Calculated with Stillinger-Weber in LAMMPS, the density and minimum optical phonon frequency of 10 crystals of three elements are collected in the table below.

| crystal | structure | density (g/cm³) | min. optical phonon at Γ (cm⁻¹) |
|---|---|---|---|
| Zn3SeS2 | I-4m2 | 4.5 | 102.84 |
| Zn3Te2S | I-4m2 | 5.2 | 74.90 |
| ZnCdSe2 | Pmc2_1 | 5.5 | 69.29 |
| Zn2HgSe3 | Imm2 | 6.4 | 67.52 |
| Zn4Te3Se | Pmm2 | 5.6 | 62.89 |
| Hg4Se3S | Pm | 8.1 | 46.55 |
| Hg3Te2Se | I-4m2 | 8.2 | 45.49 |
| ZnHg3Te4 | P-4m2 | 7.6 | 35.20 |
| Hg5SeS4 | R3m | 7.8 | 29.59 |
| ZnCd7Te8 | P3m1 | 5.9 | 18.51 |

Density and minimum optical phonon frequency tend to move in opposite directions here, with some exceptions. Against the tendency, Hg4Se3S shows a higher density than ZnCd7Te8 (8.1 g/cm³ vs. 5.9 g/cm³), while its minimum optical phonon frequency is higher (46.55 cm⁻¹ vs. 18.51 cm⁻¹). Minimum optical phonon frequency ranges from 18.51 cm⁻¹ for ZnCd7Te8 up to 102.84 cm⁻¹ for Zn3SeS2.